### Point defects in crystals that contain tantalum: maximum gap near the Fermi level, distance to the site's neighbours and change in volume per atom

We look at the maximum gap near the Fermi level, distance to the site's neighbours and change in volume per atom of 15 point defects in crystals that contain tantalum. The numbers are calculated, not measured. The method is PBE, and the program is VASP.

| crystal | crystal structure | defect | max. gap near the Fermi level (eV) | mean distance to neighbours (Å) | change in volume (%) |
|---|---|---|---|---|---|
| K2TaNbO6 | P4mm | Ru-doped, cell of 40 atoms | 0.41 | 1.995 | -1.17 |
| Ta3VO10 | Pm | 10% Cl | 0.75 | 2.446 | 2.64 |
| Ta3SbO10 | Pm | 5% N | 0.85 | 2.047 | 0.12 |
| Ta2O5 | Cmmm | N-doped, cell of 28 atoms | 1.06 | 2.000 | 0.07 |
| TaNO | P2_1/c | 25% S | 1.53 | 2.444 | 10.64 |
| TaNbO5 | Pmm2 | Zr-doped, cell of 28 atoms | 1.81 | 2.184 | 2.04 |
| Li2TaNbO6 | Amm2 | Bi-doped, cell of 40 atoms | 1.84 | 2.088 | 1.82 |
| TaAlPb2O6 | Pmm2 | 8.33% F | 1.89 | 2.152 | 1.56 |
| TaInO4 | Cmmm | Sn-doped, +2% biaxial strain in the (100) plane, cell of 24 atoms | 1.96 | 2.188 | 0.28 |
| Ba3Ta2CdO9 | P-3m1 | Mo-doped, cell of 30 atoms | 2.17 | 2.003 | -0.64 |
| YTaO4 | P2/c | 6.25% N | 2.64 | 2.005 | 0.46 |
| YScTa2O8 | P2 | N-doped, cell of 24 atoms | 2.67 | 1.977 | 1.05 |
| NaLiTaNbO6 | R3 | Ca-doped, cell of 40 atoms | 2.89 | 2.444 | 0.73 |
| NaLiTa2O6 | R3 | Ti-doped, cell of 40 atoms | 3.18 | 1.990 | -0.32 |
| LiTaO3 | R3c | 25% Hf | 3.78 | 2.080 | 2.21 |

The range of the change in volume per atom runs from -1.17 % for Ru-doped K2TaNbO6 to 10.64 % for TaNO with 25% S. A larger change in volume per atom usually means a larger distance to the site's neighbours in this table. The link is a tendency, not an exact one. An exception appears with LiTaO3 with 25% Hf and Ca-doped NaLiTaNbO6. Of the two, LiTaO3 with 25% Hf has the larger change in volume per atom: 2.21 % versus 0.73 %. Its distance to the site's neighbours, however, is smaller: 2.080 Å versus 2.444 Å.